Below you'll find work function, net spin moment per atom and surface energy for 6 films with (11-20) faces that contain tellurium. These are calculated values. I used SIESTA with PBEsol.

```
crystal,crystal structure,film,work function (eV),net moment per atom (μB),surface energy (J/m²)
Mn2TeSe(11-20),R3m,8.5 Å,4.78,2.46,0.4
MnTe(11-20),NiAs type,4.1 Å,4.69,2.16,0.5
CrTe(11-20),NiAs type,6.1 Å,4.19,1.88,0.8
Cr2SbTe(11-20),P-6m2,4.0 Å,4.46,1.68,0.7
FeTe(11-20),NiAs type,4.0 Å,4.80,1.57,0.6
MnFeTe2(11-20),P-3m1,6.1 Å,4.31,1.22,1.0
```

Crystals with a higher surface energy mostly have a smaller net spin moment per atom. It's a tendency, not a rule. FeTe(11-20) and CrTe(11-20) are a counterexample. With 0.8 J/m² against 0.6 J/m², CrTe(11-20) has the higher surface energy. But its net spin moment per atom is larger: 1.88 μB, against 1.57 μB for FeTe(11-20). MnFeTe2(11-20) has the smallest net spin moment per atom here, 1.22 μB. At the other end is Mn2TeSe(11-20), with 2.46 μB.